**Calculated surface energy and work function of films that contain silver**

Using VASP with r2SCAN, I obtained surface energy and work function for 8 films that contain silver. These are listed in the table.

| crystal | crystal structure | film | surface energy (J/m²) | work function (eV) |
|---|---|---|---|---|
| Zr4AgAu(110) | P4/mmm | 6.9 Å | 1.8 | 3.74 |
| ScAgGe(10-10) | P-62m | 3.9 Å | 1.4 | 3.97 |
| YMgAg(10-10) | P-62m | 6.5 Å | 1.2 | 3.07 |
| CuAg(001) | C2/m | 17.2 Å | 1.2 | 4.30 |
| AlAg8(001) | I4/mmm | 8.1 Å | 1.1 | 4.28 |
| MgAl2AgAu2(11-20) | P-3m1 | 9.0 Å | 1.0 | 4.59 |
| AlAg3(100) | Pmmn | 6.9 Å | 1.0 | 4.62 |
| In2AgAsSe2(100) | I-4m2 | 10.7 Å | 0.5 | 4.69 |

I find the largest work function for In2AgAsSe2(100) (4.69 eV) and the smallest for YMgAg(10-10) (3.07 eV). Sorting by surface energy shows a tendency: the crystals with a higher surface energy mostly have a smaller work function. This does not hold for ScAgGe(10-10) and YMgAg(10-10). Although ScAgGe(10-10) has the higher surface energy (1.4 J/m² against 1.2 J/m²), its work function of 3.97 eV is larger than that of YMgAg(10-10), 3.07 eV.